# Crystals that contain chromium: degree of spin polarisation near the Fermi level and density of states near the Fermi level

The degree of spin polarisation near the Fermi level and density of states near the Fermi level given here for 11 crystals that contain chromium are computed values. They come from PBE calculations carried out with the unnamed plane-wave code.

| crystal | structure | degree of spin polarisation (%) | DOS within 0.2 eV of the Fermi level (states/eV per atom) |
|---|---|---|---|
| VCrO3 | R3c | 100.0 | 0.501 |
| KLaCr2O6 | P4/mmm | 100.0 | 0.488 |
| Cr2CN | P4/mmm | 36.0 | 0.733 |
| CrSb | NiAs type | 30.7 | 0.563 |
| Cr2MoSn6 | C222 | 28.2 | 0.737 |
| VCrPt4 | C2/m | 22.3 | 0.894 |
| Mn3Zn2Cr3C2 | P-4m2 | 20.5 | 0.851 |
| CrCoSi2 | P2_1 | 16.4 | 0.734 |
| Cr6FeNi | Pm-3 | 12.6 | 1.373 |
| CrAs | Pnma | 6.3 | 0.476 |
| ZrNbCrN3 | I4mm | 3.6 | 0.386 |

No clear trend links the density of states near the Fermi level to the degree of spin polarisation near the Fermi level here.